### Electron affinity, surface energy and mean nearest-neighbour distance across films with (11-20) faces

Here are 14 films with (11-20) faces with their electron affinity, surface energy and mean nearest-neighbour distance. The values come from r2SCAN calculations run in VASP 6.6.1.

\begin{tabular}{lrrrrr}
\hline
crystal & crystal structure & film & electron affinity (eV) & surface energy (J/m²) & mean nearest-neighbour distance (Å) \\
\hline
Mg3Bi2(11-20) & P-3m1 & 4.7 Å & 3.4 & 0.404 & 2.89 \\
Pb5Se2S3(11-20) & R-3m & 8.5 Å & 3.2 & 0.293 & 2.77 \\
KBiS2(11-20) & R-3m & 8.3 Å & 2.2 & 0.320 & 2.72 \\
AlGaInAs3(11-20) & P3m1 & 8.3 Å & 3.9 & 0.647 & 2.47 \\
AlAs(11-20) & wurtzite & 6.0 Å & 4.4 & 0.837 & 2.43 \\
Ga2SbP(11-20) & P3m1 & 6.1 Å & 4.7 & 0.530 & 2.41 \\
Ga3AlAs4(11-20) & P3m1 & 4.0 Å & 3.7 & 0.568 & 2.39 \\
Al2InP3(11-20) & P3m1 & 6.0 Å & 4.8 & 0.938 & 2.36 \\
MgZnSeS(11-20) & R3m & 8.0 Å & 3.2 & 0.545 & 2.35 \\
Ga2AsP(11-20) & R3m & 3.9 Å & 3.6 & 0.623 & 2.32 \\
Si3Ge4C(11-20) & P3m1 & 9.4 Å & 4.6 & 0.690 & 2.20 \\
InN(11-20) & wurtzite & 7.1 Å & 4.8 & 1.505 & 2.10 \\
Ga2PN(11-20) & R3m & 3.5 Å & 3.2 & 0.470 & 1.96 \\
ZnGeN2(11-20) & R3m & 8.0 Å & 5.0 & 1.353 & 1.85 \\
\hline
\end{tabular}

At the top end for electron affinity is ZnGeN2(11-20) with 5.0 eV. At the bottom is KBiS2(11-20) with 2.2 eV. There is a general tendency for the electron affinity to be larger where the surface energy is higher, with some exceptions. It doesn't hold for AlGaInAs3(11-20) and Ga2SbP(11-20). With 0.647 J/m² against 0.530 J/m², AlGaInAs3(11-20) has the higher surface energy of the two, yet its electron affinity (3.9 eV) is smaller than that of Ga2SbP(11-20) (4.7 eV). For the 3 crystals that contain sulfur, the mean electron affinity is 2.9 eV. For all the others it is 4.2 eV.